Using UPET, I obtained the Debye temperature, volume per atom and shear modulus of 9 crystals that contain hafnium at the PET-OMat-S level. These calculated values are listed in the table.

```
crystal     structure  elastic Debye temperature (K)  volume per atom (Å³)  shear modulus (GPa)
HfTiPb2N4      Pmc2_1                         256.59                17.300                   33
HfVS4              Pc                         333.82                18.247                   38
HfVO4          Pmn2_1                         393.60                12.950                   48
Zr3Hf5S4           Cm                         319.04                19.805                   61
HfCo3C          Pm-3m                         356.74                11.232                   61
HfTi5N6          P2/m                         715.26                10.002                  151
HfNbCN         I4_1md                         557.06                11.680                  155
HfIr3      Cu3Au type                         369.52                15.588                  157
Zr3HfC4         Pm-3m                         623.67                12.922                  159
```

At 715.26 K, the Debye temperature of HfTi5N6 is the highest in the table. The lowest Debye temperature, 256.59 K, belongs to HfTiPb2N4. Crystals with a higher Debye temperature tend to have a smaller volume per atom, although the trend is not strict. The trend breaks down for HfVO4 relative to HfCo3C. Its Debye temperature is higher, at 393.60 K against 356.74 K, but its volume per atom is larger, at 12.950 Å³ against 11.232 Å³.